**Band gaps of crystals of space group C2/m that contain germanium**

Listed below are the band gaps of 7 crystals of space group C2/m that contain germanium, as calculated with SCAN in VASP. Before these calculations, all structures were relaxed with PBE. The column with the mean atomic mass needs no calculation, since the formula alone determines it.

```
crystal  band gap (eV)  mean atomic mass (u)
Si4Ge             0.83                    37
Si3Ge             0.56                    39
Ta4Ge3            0.00                   135
Si4Ge3            0.00                    47
SiGe4             0.41                    64
Ge3Sn4            0.00                    99
Ge3SnO8           1.43                    39
```

Crystals with a larger band gap mostly have a lower mean atomic mass. This does not hold for SiGe4 and Si4Ge3. The band gap of SiGe4 is larger (0.41 eV against 0.00 eV), but its mean atomic mass of 64 u is higher than the 47 u of Si4Ge3.